# The Fermi velocity, density of states near the Fermi level and mean nearest-neighbour distance of crystals that contain aluminium

In this example, SIESTA 5.4.2 and PBE were used to calculate the Fermi velocity, density of states near the Fermi level and mean nearest-neighbour distance for 8 crystals that contain aluminium, and the results are collected in the table below. Keep in mind that the mean atomic mass needs no calculation of this kind, since the formula already fixes it.

| crystal | structure | mean atomic mass (u) | mean Fermi velocity (×10⁵ m/s) | DOS within 0.2 eV of the Fermi level (states/eV per atom) | mean nearest-neighbour distance (Å) |
|---|---|---|---|---|---|
| TiAlCu | I4mm | 46 | 2.95 | 0.719 | 2.631 |
| AlNiWMo | F-43m | 91 | 3.02 | 0.848 | 2.659 |
| AlP | WC type | 29 | 11.29 | 0.310 | 2.572 |
| Al2CoIr | Heusler | 76 | 3.38 | 0.417 | 2.557 |
| AlRu2Mo | Heusler | 81 | 2.34 | 0.979 | 2.653 |
| AlIn3 | P-6m2 | 93 | 10.85 | 0.452 | 3.158 |
| AlRu2W | Heusler | 103 | 2.43 | 1.040 | 2.659 |
| AlCu2Pt | I-4m2 | 87 | 7.95 | 0.348 | 2.652 |

As a general pattern, the Fermi velocity tends to be lower where the density of states near the Fermi level is higher. Some crystals may not follow it. Looking closely, AlNiWMo and TiAlCu do not fit the pattern. The density of states near the Fermi level is 0.848 states/eV per atom for AlNiWMo and 0.719 states/eV per atom for TiAlCu, while the Fermi velocity is 3.02 ×10⁵ m/s for AlNiWMo and 2.95 ×10⁵ m/s for TiAlCu, so the Fermi velocity of AlNiWMo is higher. The highest density of states near the Fermi level belongs to AlRu2W, at 1.040 states/eV per atom. At the other end sits AlP, whose density of states near the Fermi level of 0.310 states/eV per atom is the lowest in the table.